For 11 crystals of space group R3m, the formation energy and density below were calculated with r2SCAN using the unnamed code.

```
crystal     formation energy (eV/atom)  density (g/cm³)
Si3GeSn2C4                       0.426            5.064
Ga2AsP                          -0.484            4.745
Hg5Te2Se3                       -0.217            7.784
InAgSeS                         -0.501            6.519
AlSbO3                          -2.236            5.723
WMoSi                            0.254           11.400
Sc2Al2SnC2                      -0.045            3.904
GaInCuO4                        -1.548            6.417
AlGa3InP5                       -0.516            3.931
Hf4SeS7                         -1.786            5.993
Ga3InSb2P2                      -0.296            5.058
```

Si3GeSn2C4 has the highest formation energy in the table (0.426 eV/atom), AlSbO3 the lowest formation energy (-2.236 eV/atom). Across these crystals, formation energy and density vary without a clear connection. Calculations of this kind do not show whether all of these crystals can be made. Some exist only on paper.